Computed surface energy, mean nearest-neighbour distance and work function for a set of films that contain lanthanum

What follows is a table of 17 films that contain lanthanum together with their surface energy, mean nearest-neighbour distance and work function, each value calculated with PBEsol in the unnamed plane-wave code.

```
crystal         crystal structure    film  surface energy (J/m²)  mean nearest-neighbour distance (Å)  work function (eV)
La2Ni2Sn(100)              P4/mbm   7.5 Å                   1.23                                2.612               2.624
La2CdPd2(101)              P4/mbm   3.5 Å                   1.15                                2.738               2.655
LaInO(100)                 P4/nmm   6.1 Å                   0.78                                2.526               2.877
LaLu(11-20)               WC type   7.1 Å                   0.95                                3.386               2.909
LaSi2(100)               I4_1/amd   4.3 Å                   1.18                                2.555               3.010
LaCoSi(100)                P4/nmm   8.0 Å                   1.29                                2.437               3.055
LaSi(010)                    Pnma   5.9 Å                   1.07                                2.753               3.070
LaNiBi(110)          half-Heusler   7.0 Å                   1.05                                2.715               3.443
LaTiGe2(001)                 Cmcm   6.2 Å                   1.45                                2.707               3.506
LaMnSi2(001)                 Cmcm   8.0 Å                   1.57                                2.510               3.681
La3Pb7(100)                  Cmmm   7.1 Å                   0.81                                3.315               3.715
LaAs(001)               rock salt  15.3 Å                   0.65                                3.011               3.756
LaCo2Ge2(100)              I4/mmm   6.0 Å                   1.72                                2.421               3.856
LaAlSi2(11-20)              P-3m1   6.2 Å                   1.07                                2.595               3.880
LaRhSi3(100)                 I4mm   6.4 Å                   1.37                                2.511               3.965
LaRu2As2(100)              I4/mmm   6.3 Å                   1.70                                2.530               4.055
LaCoO3(11-20)                R-3c   8.1 Å                   1.27                                1.969               4.947
```

In general, a higher surface energy goes along with a smaller mean nearest-neighbour distance in these crystals, with some exceptions. A counterexample appears with La2CdPd2(101) and LaInO(100): with 1.15 J/m² against 0.78 J/m², La2CdPd2(101) has the higher surface energy, and still its mean nearest-neighbour distance is larger, at 2.738 Å compared with 2.526 Å. The comparison of LaRu2As2(100) with LaCoO3(11-20) gives another exception. Although the surface energy of LaRu2As2(100) is higher at 1.70 J/m², against 1.27 J/m² for LaCoO3(11-20), its mean nearest-neighbour distance of 2.530 Å is larger than the 1.969 Å found for LaCoO3(11-20). Averaged over the 3 crystals that contain cobalt, the surface energy is 1.43 J/m². For the rest of the table the mean is 1.15 J/m².